The effective electron mass, band gap and lattice parameter a of 8 crystals of space group P3 that contain oxygen were calculated with PBEsol in VASP and are tabulated below.

| crystal | electron mass (mₑ) | band gap (eV) | a (Å) |
|---|---|---|---|
| Na3S2O | 0.314 | 1.1 | 7.27 |
| SrAlGaGe2O8 | 0.416 | 3.3 | 5.35 |
| CaLi2MgAsPO8 | 0.578 | 4.3 | 5.05 |
| SrLi2MgAsPO8 | 0.592 | 4.3 | 5.07 |
| BaLi2MgAsPO8 | 0.613 | 4.3 | 5.12 |
| HfSi2GeO8 | 0.655 | 4.6 | 5.29 |
| Na4TeSeO6 | 1.150 | 3.5 | 5.67 |
| TiSi2GeO8 | 3.109 | 4.3 | 5.23 |

Among these crystals the lattice parameter a is largest for Na3S2O (7.27 Å) and smallest for CaLi2MgAsPO8 (5.05 Å). Crystals with a larger lattice parameter a generally have a smaller band gap. The tendency does not hold for HfSi2GeO8 and CaLi2MgAsPO8: the lattice parameter a of HfSi2GeO8 is larger (5.29 Å against 5.05 Å), while its band gap is larger (4.6 eV against 4.3 eV).